# Density of states near the Fermi level and maximum atomic spin moment of crystals of space group P4/mmm that contain carbon

Below are the density of states near the Fermi level and maximum atomic spin moment of 8 crystals of space group P4/mmm that contain carbon. All values come from PBE calculations run in CP2K.

| crystal | DOS within 0.2 eV of the Fermi level (states/eV per atom) | max. spin moment of an atom (μB) |
|---|---|---|
| Mn2GaFeC | 0.80 | 2.161 |
| FeCo2SnC | 0.55 | 1.686 |
| NbCrSiC | 0.50 | 2.156 |
| NbCrC2 | 0.49 | 2.386 |
| TaCrC2 | 0.42 | 2.444 |
| CrMoC2 | 0.42 | 2.197 |
| NbCrCN | 0.37 | 2.931 |
| HfCrCN | 0.34 | 2.768 |

The largest maximum atomic spin moment in the table belongs to NbCrCN, at 2.931 μB, and the smallest to FeCo2SnC, at 1.686 μB. A higher density of states near the Fermi level is, as a rule, accompanied by a smaller maximum atomic spin moment. Mn2GaFeC and FeCo2SnC go against this tendency. The density of states near the Fermi level of Mn2GaFeC is higher (0.80 states/eV per atom against 0.55 states/eV per atom), yet its maximum atomic spin moment is larger: 2.161 μB against 1.686 μB.